## The lattice parameter a and formation energy of crystals with the spinel structure

None of the numbers in this table were measured. They are the lattice parameter a and formation energy of 6 crystals with the spinel structure, computed with RPBE in Quantum ESPRESSO 7.5. The mean atomic mass in the table is not a result of the calculations. It follows directly from the chemical formula.

| crystal | a (Å) | formation energy (eV/atom) | mean atomic mass (u) |
|---|---|---|---|
| CdAl2O4 | 8.5333 | -2.2513 | 32.9 |
| Ga2CdO4 | 8.8124 | -1.4854 | 45.1 |
| ZnAl2O4 | 8.2348 | -2.4380 | 26.2 |
| In2CdO4 | 9.3891 | -1.3310 | 58.0 |
| MgAl2O4 | 8.2256 | -2.7913 | 20.3 |
| Sc2CdO4 | 9.1483 | -2.7031 | 38.0 |

Of all the crystals in the table, In2CdO4 has the highest formation energy, at -1.3310 eV/atom, and MgAl2O4 has the lowest, at -2.7913 eV/atom. As a rule of thumb, the mean atomic mass follows the formation energy here. A crystal whose formation energy is higher mostly has a mean atomic mass that is higher. The tendency does not hold everywhere. Compared with Sc2CdO4, CdAl2O4 has a higher formation energy (-2.2513 eV/atom against -2.7031 eV/atom) but a lower mean atomic mass (32.9 u against 38.0 u). If we separate the 3 crystals that contain aluminium from the rest, the mean formation energy comes to -2.4935 eV/atom for that group and -1.8398 eV/atom for the others.